# A table of work function, net spin moment per atom and mean nearest-neighbour distance for films that contain platinum

The table below lists the work function, net spin moment per atom and mean nearest-neighbour distance of 12 films that contain platinum. All values were calculated with PBE in VASP.

```
crystal	crystal structure	film	work function (eV)	net moment per atom (μB)	mean nearest-neighbour distance (Å)
CoPdPt2(100)	–	9 Å, Co at the surface	5.284	0.8	2.65
MnPt3(111)	Cu3Au type	9.1 Å	5.192	1.1	2.73
Ni3Pt(111)	–	8 Å, Pt at the surface	5.172	0.6	2.54
CoPt(101)	P4/mmm	10.9 Å	5.160	1.1	2.60
CoNi3Pt2(100)	C2/m	19.2 Å	5.137	0.8	2.54
FeCoPt(0001)	–	12 Å, Pt at the surface	5.118	1.6	2.50
Co2PdPt(110)	Pmmm	4.4 Å	5.112	1.2	2.52
Fe2NiPt(110)	Pmmm	6.4 Å	4.953	1.7	2.52
NiPt(11-20)	WC type	6.8 Å	4.901	0.6	2.50
Fe3Ni2Pt(100)	Cmmm	5.5 Å	4.753	1.8	2.50
AlCo2Ni2Pt(001)	–	13 Å, Al at the surface	4.716	0.7	2.53
FeNi2Pt(11-20)	P-6m2	7.9 Å	4.661	1.1	2.47
```

The table suggests a connection between work function and mean nearest-neighbour distance. Crystals with a larger work function usually show a larger mean nearest-neighbour distance as well. Not every crystal fits this picture. For FeCoPt(0001) the work function is 5.118 eV, which is larger than the 4.716 eV of AlCo2Ni2Pt(001), but for AlCo2Ni2Pt(001) the mean nearest-neighbour distance is 2.53 Å, and that of FeCoPt(0001), 2.50 Å, is smaller. If we separate the 7 crystals that contain nickel from the rest, we find an average work function of 4.899 eV for this group and 5.173 eV for the remaining crystals.